Ionisation energy, electron affinity and band gap of films with (11-20) faces

The following values of the ionisation energy, electron affinity and band gap refer to 9 films with (11-20) faces and were obtained from LDA calculations performed with SIESTA. The crystal structures had been relaxed with PBE before these calculations were performed.

| crystal | crystal structure | film | ionisation energy (eV) | electron affinity (eV) | band gap (eV) |
|---|---|---|---|---|---|
| K4BeAsP(11-20) | R3m | 14.2 Å | 2.446 | 2.087 | 0.359 |
| GaIn2Sb2As(11-20) | P3m1 | 6.7 Å | 4.860 | 4.502 | 0.359 |
| AlBN2(11-20) | R3m | 7.2 Å | 5.098 | 3.224 | 1.874 |
| Al5As2P3(11-20) | R3m | 5.9 Å | 5.496 | 5.203 | 0.293 |
| AlGaIn2N4(11-20) | P3m1 | 8.4 Å | 5.628 | 4.849 | 0.779 |
| KCaCO3F(11-20) | P-6m2 | 10.3 Å | 5.807 | 1.710 | 4.097 |
| Cd2SeS(11-20) | P3m1 | 8.6 Å | 6.229 | 4.517 | 1.712 |
| YAgF4(11-20) | R-3m | 7.9 Å | 6.313 | 3.744 | 2.569 |
| ScAlO3(11-20) | R3c | 5.1 Å | 6.703 | 3.093 | 3.609 |

The largest band gap in the table belongs to KCaCO3F(11-20) (4.097 eV), the smallest to Al5As2P3(11-20) (0.293 eV). In general, a larger band gap goes together with a higher ionisation energy in this set, although the relation is not strict. One departure from this pattern concerns AlBN2(11-20) and AlGaIn2N4(11-20). The band gap of AlBN2(11-20) is larger (1.874 eV against 0.779 eV), while its ionisation energy is lower (5.098 eV against 5.628 eV). Separating the 3 crystals that contain arsenic from the others gives mean band gap values of 0.337 eV and 2.440 eV respectively.